# Computed maximum shift of a host atom and density of states near the Fermi level in a set of point defects in crystals that contain tellurium

The table below lists maximum shift of a host atom and density of states near the Fermi level for 9 point defects in crystals that contain tellurium, calculated with rVV10 in the unnamed code.

\begin{tabular}{lrrrr}
\hline
crystal & crystal structure & defect & max. shift of a host atom (Å) & DOS within 0.4 eV of the Fermi level (states/eV per atom) \\
\hline
Zr2HfNbTe8 & C2/m & Te-on-Zr antisite, cell of 24 atoms & 0.1 & 0.45 \\
ZrMoTe4 & P2\_1/m & Te vacancy (site 1 of 4), cell of 23 atoms & 0.1 & 0.54 \\
FeTe & P4/nmm & Fe interstitial, cell of 33 atoms & 0.1 & 0.75 \\
SnPbTeSe2 & R3m & Te vacancy, cell of 34 atoms & 0.3 & 0.53 \\
Sn3Te4 & R-3m & Te interstitial, cell of 29 atoms & 0.4 & 0.47 \\
NbMoTe4 & P-6m2 & Te interstitial, cell of 25 atoms & 0.4 & 0.35 \\
GaGe3BiTe6 & Cm & Te vacancy (site 5 of 6), cell of 32 atoms & 0.4 & 0.36 \\
WMo3Te6Se2 & – & Mo vacancy (next to 2 Mo, 1 Se and 5 Te), sheet, cell of 23 atoms & 0.4 & 0.41 \\
GaGe2SbTe5 & P3m1 & F interstitial, cell of 37 atoms & 1.0 & 0.34 \\
\hline
\end{tabular}

- In general, the density of states near the Fermi level is lower where the maximum shift of a host atom is larger.
- The Te vacancy in SnPbTeSe2 and the Te-on-Zr antisite in Zr2HfNbTe8 do not follow the tendency. The maximum shift of a host atom is 0.3 Å for the Te vacancy in SnPbTeSe2 and 0.1 Å for the Te-on-Zr antisite in Zr2HfNbTe8, so larger for the Te vacancy in SnPbTeSe2, while the density of states near the Fermi level of the Te vacancy in SnPbTeSe2 (0.53 states/eV per atom) is higher than that of the Te-on-Zr antisite in Zr2HfNbTe8 (0.45 states/eV per atom).
- The density of states near the Fermi level ranges from 0.34 states/eV per atom for the F interstitial in GaGe2SbTe5 to 0.75 states/eV per atom for the Fe interstitial in FeTe.